## Crystals that contain cadmium, calculated minimum optical phonon frequency and density

Below are the minimum optical phonon frequency and density of 7 crystals that contain cadmium, as calculated using r2SCAN in VASP.

| crystal | min. optical phonon at Γ (cm⁻¹) | density (g/cm³) |
|---|---|---|
| Cd2HgSeS2 (P3m1) | 22.86 | 5.87 |
| CdAg2SnTe4 (I-42m) | 27.84 | 5.86 |
| Cd2Ag3BiO6 (C2/m) | 36.48 | 7.47 |
| BaCdSbF (P4/nmm) | 49.48 | 6.22 |
| MnCdS2 (R3m) | 64.97 | 4.04 |
| CaCd3O4 (Pm-3m) | 99.91 | 6.88 |
| CdSiN2 (R-3m) | 129.23 | 4.49 |

The highest density belongs to Cd2Ag3BiO6 (7.47 g/cm³) and the lowest to MnCdS2 (4.04 g/cm³). The minimum optical phonon frequency and the density do not appear to be related in any consistent way here.